**Computed mean nearest-neighbour distance and density of crystals that contain silver**

We calculated mean nearest-neighbour distance and density for 17 crystals that contain silver. The runs used vdW-DF-C09 in SIESTA. Results are in the table. Note on the mass column: it is taken from the formula and was not calculated.

```
crystal      structure  mean nearest-neighbour distance (Å)  mean atomic mass (u)  density (g/cm³)
Cd7Ag            Fm-3m                               3.0430                111.84            9.321
K4AgAuSbAs          Cm                               2.9880                 82.24            4.576
CdAg3       Cu3Au type                               2.9101                109.00           10.387
Mg2AgAu         P4/mmm                               2.8407                 88.36            8.317
AgBr         rock salt                               2.8388                 93.89            6.815
ZnAg3         P6_3/mmc                               2.7978                 97.25           10.181
Zn3Ag5            Amm2                               2.7516                 91.94            9.871
BaAg2S2          P-3m1                               2.7237                 83.44            6.021
Zn7Ag            P-6m2                               2.6594                 70.69            8.548
AgBiS2            Amm2                               2.6448                 95.24            7.035
AgSbCl4            P-1                               2.5829                 61.91            4.323
Al3Cu2Ag          Fmm2                               2.5139                 52.65            5.895
K2AgF4          I4/mmm                               2.2658                 37.44            3.616
CuAgSi4P6           Cm                               2.2630                 39.13            3.451
Ag5Pb2O6         P-31m                               2.1606                 80.75            8.785
GaAgO2          P4/mmm                               2.0770                 52.40            6.882
Ag2O             Pn-3m                               2.0505                 77.25            7.247
```

The density of CdAg3 is the highest in the set (10.387 g/cm³). The density of CuAgSi4P6 is the lowest (3.451 g/cm³). Crystals with a higher mean atomic mass mostly have a higher density as well. AgBr and Zn7Ag go against this. AgBr has the higher mean atomic mass (93.89 u against 70.69 u), yet its density is lower: 6.815 g/cm³ against 8.548 g/cm³. Density is mean atomic mass divided by volume per atom. AgBr has the heavier atoms, but its volume per atom is 22.9 Å³, against 13.7 Å³ for Zn7Ag. That makes AgBr the less dense one. K4AgAuSbAs and GaAgO2 are another exception. K4AgAuSbAs has the higher mean atomic mass (82.24 u against 52.40 u), but its density is lower (4.576 g/cm³ against 6.882 g/cm³). K4AgAuSbAs has the heavier atoms but is still the less dense of the two. Its atoms take up more room: 29.8 Å³ per atom against 12.6 Å³ for GaAgO2. Density is mean atomic mass over volume per atom, so this accounts for the difference. The mean atomic mass of K4AgAuSbAs is 82.24 u, close to the 80.75 u of Ag5Pb2O6. The density is not close: 4.576 g/cm³ for K4AgAuSbAs, 8.785 g/cm³ for Ag5Pb2O6.